## Crystals of space group P3m1 that contain platinum: computed Poisson's ratio, elastic constant C13 and shear modulus

The following table holds the Poisson's ratio, elastic constant C13 and shear modulus of 17 crystals of space group P3m1 that contain platinum. All values come from calculations with EAM in LAMMPS 22 Jul 2025.

```
crystal	Poisson's ratio	C13 (GPa)	shear modulus (GPa)
Co3PdPt2	0.36	149.17	66.1
Fe2Co7Pt	0.36	118.40	51.9
Co3NiPt	0.42	120.89	32.1
Fe2PdPt	0.36	105.86	50.3
FeNiPt	0.37	108.92	47.6
Al3CuPt	0.43	59.99	12.6
Cu3AgPt2	0.36	89.70	45.5
CoNiCu3Pt	0.34	89.25	52.1
CoCuPt	0.37	112.23	50.1
CuAgPt	0.35	88.23	50.7
Fe3CoPt2	0.38	120.01	45.0
CoCu3Pt2	0.37	100.14	45.7
Co5Ni2Pt3	0.36	137.73	58.2
Fe3NiPdPt	0.36	134.00	63.1
NiPdPt	0.37	152.09	61.1
CoPdPt	0.37	171.46	70.2
FeCo3Pt2	0.38	146.01	53.4
```

The elastic constant C13 spans from 59.99 GPa for Al3CuPt to 171.46 GPa for CoPdPt. Crystals with a higher shear modulus mostly have a higher elastic constant C13 as well. A comparison of CoNiCu3Pt and Co3NiPt runs against this tendency. CoNiCu3Pt has the higher shear modulus of the two (52.1 GPa against 32.1 GPa), while its elastic constant C13 (89.25 GPa) is lower than that of Co3NiPt (120.89 GPa). Averaging over the 6 crystals that contain copper, we obtain an elastic constant C13 of 89.92 GPa. The remaining crystals average 133.14 GPa.